The change in volume per atom and distance to the site's neighbours of 14 point defects in crystals that contain silver were obtained from PET-MAD-S 1.6 calculations run in UPET 0.3.1, and the results are tabulated here.

| crystal | crystal structure | defect | change in volume (%) | mean distance to neighbours (Å) |
|---|---|---|---|---|
| Ag3Sb | Pmmn | 12.5% Si, +1% biaxial strain in the (010) plane | -0.839 | 2.9259 |
| AlAg | WC type | 5.56% Pd | -0.742 | 2.8164 |
| In2Ag3Sn | P4/mmm | Cd-doped, cell of 24 atoms | -0.682 | 3.0379 |
| AlAgTe2 | R-3m | Sb-doped, cell of 28 atoms | -0.526 | 2.8413 |
| InAgSeO | I2_12_12_1 | 25% Hg | -0.465 | 2.3275 |
| Ag | P6_3/mmc | 2.78% Pt | -0.457 | 2.8895 |
| Al2CuAgTe4 | I-42m | Zn-doped, cell of 32 atoms | -0.290 | 2.6496 |
| LiAg2Sn | Heusler | In-doped, cell of 32 atoms | -0.258 | 2.8484 |
| Zr5AgSb3 | P6_3/mcm | 5% Hf | -0.168 | 3.2346 |
| Li3Ag3BrCl5 | P3m1 | Au-doped, cell of 36 atoms | 0.010 | 2.8252 |
| Ag6Au7 | R-3m | Cd-doped, cell of 52 atoms | 0.212 | 3.2431 |
| AgAu | WC type | 5.56% Cd | 0.267 | 2.9297 |
| AlAgO2 | R-3m | Pb-doped, cell of 28 atoms | 2.604 | 2.3241 |
| Al5Ag2 | R-3m | 20% Cd | 4.797 | 2.9644 |

In this set of crystals, the change in volume per atom gave no clear indication of the distance to the site's neighbours. A pair with nearly equal change in volume per atom was InAgSeO with 25% Hg, at -0.465 %, and Ag with 2.78% Pt, at -0.457 %. The distance to the site's neighbours was 2.3275 Å for the first and 2.8895 Å for the second. No crystal in the table had a change in volume per atom above that of Al5Ag2 with 20% Cd, which was 4.797 %, or below that of Ag3Sb with 12.5% Si, which was -0.839 %. A mean change in volume per atom of 1.169 % was found for the 5 crystals that contain aluminium, compared with -0.264 % for the remaining ones.